Table of density and volume per atom, crystals that contain aluminium

Calculated values (PBE+D3(BJ), VASP 6.6.1) of the density and volume per atom are tabulated for 10 crystals that contain aluminium. Unlike the other columns, the mean atomic mass is fixed by the formula.

| crystal | structure | density (g/cm³) | volume per atom (Å³) | mean atomic mass (u) |
|---|---|---|---|---|
| AlGaAg2Se2O2 | Pm | 6.17 | 16.90 | 62.8 |
| Al3B5Sb8 | Pm | 5.53 | 20.83 | 69.3 |
| Al2CdSiO6 | P-3m1 | 4.43 | 10.89 | 29.0 |
| Al2GaInSe6 | Cm | 4.99 | 23.72 | 71.2 |
| LiAlS2 | P-4m2 | 2.22 | 18.34 | 24.5 |
| RbAlPBr | Cc | 3.00 | 30.95 | 55.8 |
| AlB2N3 | Cm | 2.70 | 9.30 | 15.1 |
| AlGa2In3Se4S2 | Cm | 4.79 | 25.76 | 74.2 |
| AlP2N3 | P3m1 | 3.36 | 10.78 | 21.8 |
| ScAl2BN4 | Amm2 | 2.57 | 13.39 | 20.7 |

A tendency is seen for the volume per atom to be larger in crystals whose mean atomic mass is higher. Against the tendency, the volume per atom of Al3B5Sb8 is smaller than that of RbAlPBr (20.83 Å³ against 30.95 Å³), although Al3B5Sb8 has the higher mean atomic mass (69.3 u against 55.8 u). The volume per atom ranges from 9.30 Å³ for AlB2N3 to 30.95 Å³ for RbAlPBr. The 3 crystals that contain nitrogen have a mean volume per atom of 11.16 Å³, the others one of 21.06 Å³.